## Crystals of space group Cmmm: Fermi velocity, formation energy and density of states near the Fermi level

Calculations with PBEsol in Quantum ESPRESSO 7.5 give the Fermi velocity, formation energy and density of states near the Fermi level shown here. The set holds 10 crystals of space group Cmmm. One column is different. The mean atomic mass comes from the formula, not from the calculations.

| crystal | mean Fermi velocity (×10⁵ m/s) | formation energy (eV/atom) | mean atomic mass (u) | DOS within 0.2 eV of the Fermi level (states/eV per atom) |
|---|---|---|---|---|
| Ti2SiGe | 3.749 | -0.581 | 49.1 | 0.588 |
| TiVSi2 | 3.291 | -0.489 | 38.7 | 0.630 |
| Fe2PdPt | 4.418 | -0.146 | 103.3 | 0.645 |
| NbWMo2 | 7.453 | -0.061 | 117.2 | 0.449 |
| CoNiPt2 | 3.077 | -0.061 | 126.9 | 1.213 |
| Fe2CoPt | 3.102 | -0.056 | 91.4 | 0.887 |
| TiW3 | 4.750 | -0.040 | 149.8 | 0.763 |
| CrW | 5.475 | 0.119 | 117.9 | 0.666 |
| CuRh | 3.477 | 0.165 | 83.2 | 1.273 |
| CuIr | 4.235 | 0.212 | 127.9 | 0.991 |

- The highest formation energy belongs to CuIr (0.212 eV/atom). The lowest formation energy belongs to Ti2SiGe (-0.581 eV/atom).
- Crystals with a higher density of states near the Fermi level mostly have a higher formation energy as well. The trend is not strict.
- Not every crystal fits. CoNiPt2 has a higher density of states near the Fermi level than CrW (1.213 states/eV per atom against 0.666 states/eV per atom), but a lower formation energy (-0.061 eV/atom against 0.119 eV/atom).
- The 3 crystals that contain titanium have a mean formation energy of -0.370 eV/atom. The others average 0.025 eV/atom.